Elastic constant C12 and Young's modulus were calculated for 14 crystals of space group P-6m2 that contain nitrogen with MACE-MPA-0 in MACE 0.3.16 and are collected below.

| crystal | C12 (GPa) | Young's modulus (GPa) |
|---|---|---|
| MgGeN2 | 151.65 | 171.1 |
| ZrHfW2N4 | 143.26 | 259.1 |
| TaV2N3 | 176.79 | 261.7 |
| Nb4CrN5 | 206.26 | 282.7 |
| ZrVN2 | 118.10 | 296.0 |
| TaNb4C2N3 | 253.87 | 330.3 |
| Ti2TaN3 | 203.87 | 349.8 |
| HfNb3C2N2 | 211.90 | 356.7 |
| ZrHfN2 | 138.95 | 375.1 |
| Zr2HfTaN4 | 164.32 | 380.1 |
| TaCrMo2N4 | 246.88 | 415.3 |
| NbCrMo2N4 | 259.43 | 456.6 |
| VCrMo2N4 | 270.84 | 474.1 |
| WMo2N3 | 326.90 | 556.6 |

- In most rows a higher Young's modulus goes with a higher elastic constant C12.
- Exception: ZrHfN2 has the higher Young's modulus (375.1 GPa vs 282.7 GPa for Nb4CrN5), but its elastic constant C12 is lower (138.95 GPa vs 206.26 GPa).
- Another exception: the Young's modulus of Zr2HfTaN4 is higher than that of TaNb4C2N3 (380.1 GPa vs. 330.3 GPa), yet the elastic constant C12 of Zr2HfTaN4 is lower (164.32 GPa vs. 253.87 GPa).